Calculated maximum shift of a host atom and maximum gap near the Fermi level of point defects in crystals that contain gallium

Listed here are 6 point defects in crystals that contain gallium with their maximum shift of a host atom and maximum gap near the Fermi level, each obtained from an r2SCAN calculation in the unnamed plane-wave code.

| crystal | crystal structure | defect | max. shift of a host atom (Å) | max. gap near the Fermi level (eV) |
|---|---|---|---|---|
| AlGaInSb3 | Cm | Sb vacancy (next to 1 Al, 1 Ga and 2 In), cell of 35 atoms | 0.679 | 0.404 |
| Ga6SbAsP4 | C222 | As-on-Ga antisite (next to 4 P), cell of 48 atoms | 0.160 | 0.541 |
| Sc2AlGaN4 | I-4 | N interstitial, cell of 33 atoms | 0.617 | 0.976 |
| Ba2NbGaO6 | P4/mmm | Nb-on-Ga antisite, cell of 40 atoms | 0.097 | 1.747 |
| Li3AlGa2O6 | Cm | O vacancy (site 3 of 4), cell of 35 atoms | 0.186 | 2.062 |
| Mg2Al3GaO8 | Cm | O vacancy (site 6 of 6), cell of 55 atoms | 0.086 | 2.947 |

In general, the maximum shift of a host atom is smaller where the maximum gap near the Fermi level is larger, with some exceptions. For the N interstitial in Sc2AlGaN4 and the As-on-Ga antisite in Ga6SbAsP4, things go the other way: the N interstitial in Sc2AlGaN4 leads in maximum gap near the Fermi level with 0.976 eV against 0.541 eV, but its maximum shift of a host atom is larger, at 0.617 Å compared with 0.160 Å. Averaged over the 3 crystals that contain oxygen, the maximum gap near the Fermi level is 2.252 eV, compared with 0.640 eV for all others.